The table lists the formation energy and density of states near the Fermi level of 7 crystals that contain chlorine, calculated with PBE in ABINIT 10.8.3. The mean atomic mass column is derived from the formula, not computed.

```
crystal	formation energy (eV/atom)	DOS within 0.2 eV of the Fermi level (states/eV per atom)	mean atomic mass (u)
CsScCl3 (P6_3/mmc)	-2.04	0.5	57
VCrCl2F6 (Fm-3m)	-1.78	1.2	29
VMoCl2F6 (Fm-3m)	-1.75	1.1	33
CsInCl3 (P6_3/mmc)	-1.36	0.8	71
CsCoCl3 (P6_3/mmc)	-1.24	0.8	60
Ag2Cl3 (R-3c)	-0.43	1.1	64
ZnHgBiCl (P3m1)	-0.21	0.2	128
```

- VCrCl2F6 tops the table in density of states near the Fermi level with 1.2 states/eV per atom, while ZnHgBiCl is at the bottom with 0.2 states/eV per atom.
- On the whole, the mean atomic mass is lower where the density of states near the Fermi level is higher.
- Compare Ag2Cl3 and CsScCl3: the density of states near the Fermi level of Ag2Cl3 is higher (1.1 states/eV per atom against 0.5 states/eV per atom), but its mean atomic mass is higher (64 u against 57 u).